Table of formation energy, volume per atom and density for crystals of two elements

Listed below are 9 crystals of two elements with their formation energy, volume per atom and density. The values were calculated in VASP at the PBEsol level.

| crystal | formation energy (eV/atom) | volume per atom (Å³) | density (g/cm³) |
|---|---|---|---|
| GeB4 (Cm) | 0.2277 | 9.877 | 3.90 |
| Sb2O5 (Cmmm) | -1.2741 | 13.826 | 5.55 |
| GeC (rock salt) | 1.1501 | 10.247 | 6.86 |
| FeNi2 (Cmmm) | -0.0595 | 10.658 | 9.00 |
| HfO2 (rutile) | -3.6321 | 12.336 | 9.44 |
| TaAg2 (P6_422) | 0.5058 | 17.003 | 12.91 |
| InAu3 (Cmmm) | 0.0461 | 18.458 | 15.87 |
| Ag3Au5 (I4/mmm) | -0.0551 | 16.814 | 16.15 |
| W6Mo (Fmmm) | -0.0084 | 15.671 | 18.15 |

The calculated volume per atom was largest for InAu3 (18.458 Å³) and smallest for GeB4 (9.877 Å³). Crystals with a higher density mostly had a larger volume per atom as well. FeNi2 and Sb2O5 went against this. With a density of 9.00 g/cm³, FeNi2 exceeded Sb2O5, at 5.55 g/cm³, yet the volume per atom of FeNi2 was 10.658 Å³ and thus smaller than the 13.826 Å³ of Sb2O5. Another exception concerned W6Mo and TaAg2. Although W6Mo had the higher density, at 18.15 g/cm³ against 12.91 g/cm³, its volume per atom was smaller, at 15.671 Å³ against 17.003 Å³ for TaAg2. For density, the mean atomic mass in u was divided by the volume per atom in Å³. The result was multiplied by 1.6605 to express it in g/cm³.